Calculations with PBEsol in VASP supply the formation energy and volume per atom of 9 crystals of space group P-6m2 that contain nitrogen, and the table collects the results.

```
crystal    formation energy (eV/atom)  volume per atom (Å³)
VCrMo2N4                        -0.84                   8.9
Cr2Mo2CN3                       -0.55                   9.0
Sc5GaN6                         -1.65                  12.9
FeCN2                            0.14                   9.7
HfNb5N6                         -1.45                  10.6
Zr2HfN3                         -1.93                  11.6
TiNb5N6                         -1.45                  10.2
ZrHf2MoN4                       -1.30                  11.4
ZrNb5N6                         -1.45                  10.6
```

Crystals with a larger volume per atom tend to have a lower formation energy, although this is a tendency rather than a strict rule. A counterexample is provided by FeCN2, whose volume per atom of 9.7 Å³ is larger than the 8.9 Å³ of VCrMo2N4, while its formation energy (0.14 eV/atom) is nevertheless higher than the -0.84 eV/atom of VCrMo2N4. A mean volume per atom of 9.8 Å³ is found for the 3 crystals that contain molybdenum, against 10.9 Å³ for all the rest.